**Crystals of space group Pbam: calculated mean nearest-neighbour distance, formation energy and band gap**

The table below collects the mean nearest-neighbour distance, formation energy and band gap of 14 crystals of space group Pbam, all of which were calculated at the PBE level with VASP. Band gaps calculated with PBE are usually smaller than measured ones.

| crystal | mean nearest-neighbour distance (Å) | formation energy (eV/atom) | band gap (eV) |
|---|---|---|---|
| Sr2HfO4 | 2.22 | -3.1701 | 3.46 |
| Sr2ZrO4 | 2.24 | -3.1255 | 3.54 |
| Ca2SnO4 | 2.18 | -2.4939 | 2.71 |
| V2O5 | 1.70 | -2.2733 | 1.28 |
| Mg2SnO4 | 2.05 | -2.2463 | 2.73 |
| HfCd2O4 | 2.14 | -2.0722 | 1.37 |
| Ba2PbO4 | 2.37 | -1.9748 | 1.12 |
| KCO2 | 1.67 | -1.6027 | 2.75 |
| La2SnS5 | 2.70 | -1.5314 | 0.00 |
| Ta2S5 | 2.30 | -0.6650 | 0.54 |
| Mg3Pd5 | 2.68 | -0.6373 | 0.00 |
| Ga3Pd5 | 2.58 | -0.6208 | 0.00 |
| In3Pd5 | 2.77 | -0.5123 | 0.00 |
| Pd5Pb3 | 2.79 | -0.1926 | 0.00 |

- Taken together, the entries show the band gap falling as the mean nearest-neighbour distance grows in most cases, so that a larger mean nearest-neighbour distance mostly goes with a smaller band gap.
- A counterexample is provided by Sr2ZrO4, whose mean nearest-neighbour distance is larger than that of V2O5 (2.24 Å against 1.70 Å) while its band gap is larger (3.54 eV against 1.28 eV).
- The largest mean nearest-neighbour distance in the set belongs to Pd5Pb3 (2.79 Å), and the smallest to KCO2 (1.67 Å).